Fermi velocity and Drude plasma energy for elemental crystals

The table lists 12 elemental crystals with their Fermi velocity and Drude plasma energy, calculated with LDA in Elk. Prior to these calculations, all structures had been relaxed with PBEsol.

```
crystal  structure  mean Fermi velocity (×10⁵ m/s)  Drude plasma energy (eV)
Al             fcc                           15.05                     12.58
Ag             fcc                           14.17                      9.22
Au             fcc                           13.31                      8.92
Cu             fcc                           10.96                      9.14
Na             bcc                           10.77                      6.05
Mg             hcp                            9.33                      7.92
Li             fcc                            7.81                      6.58
Rh             fcc                            6.20                     10.24
Ta             bcc                            6.12                      9.15
Y              fcc                            3.65                      4.42
Sr             bcc                            2.95                      2.50
Y              hcp                            2.56                      4.18
```

The highest Fermi velocity in the table is found for Al (15.05 ×10⁵ m/s), the lowest for Y (hcp) (2.56 ×10⁵ m/s). The Fermi velocity and the Drude plasma energy tend to increase together. An exception is Au: its Fermi velocity is higher than that of Rh (13.31 ×10⁵ m/s against 6.20 ×10⁵ m/s), yet its Drude plasma energy is lower (8.92 eV against 10.24 eV). Mean Fermi velocity: 10.16 ×10⁵ m/s for the 7 crystals that have the fcc structure, 6.35 ×10⁵ m/s for all others.